**Exercise: comparing transverse speed of sound, mean nearest-neighbour distance and basal-plane thermal expansion coefficient at 300 K across crystals of two elements**

The values in the table are not measured but calculated: transverse speed of sound, mean nearest-neighbour distance and basal-plane thermal expansion coefficient at 300 K for 10 crystals of two elements, obtained with PBEsol in VASP. The mean atomic mass in the table is simply derived from the formula of each crystal.

| crystal | transverse speed of sound (km/s) | mean nearest-neighbour distance (Å) | mean atomic mass (u) | basal-plane thermal expansion coefficient at 300 K (×10⁻⁶/K) |
|---|---|---|---|---|
| GeTe (R3m) | 2.283 | 2.83 | 100.11 | 17 |
| CoBi (NiAs type) | 2.212 | 2.64 | 133.96 | 15 |
| VAl3 (I4/mmm) | 5.252 | 2.64 | 32.97 | 10 |
| NbN (WC type) | 5.236 | 2.22 | 53.46 | 4 |
| NbMo2 (I4/mmm) | 3.268 | 2.73 | 94.94 | 5 |
| TaSi2 (I4/mmm) | 4.037 | 2.67 | 79.04 | 7 |
| CdSe (NiAs type) | 1.377 | 2.83 | 95.69 | 18 |
| VPt (P4/mmm) | 3.262 | 2.67 | 123.01 | 7 |
| PdS (P4_2/mmc) | 1.796 | 2.31 | 69.24 | 2 |
| AuSn (NiAs type) | 1.417 | 2.82 | 157.84 | 16 |

Of the crystals in the table, CdSe has the largest basal-plane thermal expansion coefficient at 300 K, 18 ×10⁻⁶/K, and PdS the smallest, 2 ×10⁻⁶/K. As a rule, the mean nearest-neighbour distance and the basal-plane thermal expansion coefficient at 300 K rise together here, although the rule need not hold for every pair. A case that runs against it is NbMo2, whose mean nearest-neighbour distance of 2.73 Å exceeds the 2.64 Å of CoBi, while its basal-plane thermal expansion coefficient at 300 K of 5 ×10⁻⁶/K is smaller than the value for CoBi, 15 ×10⁻⁶/K.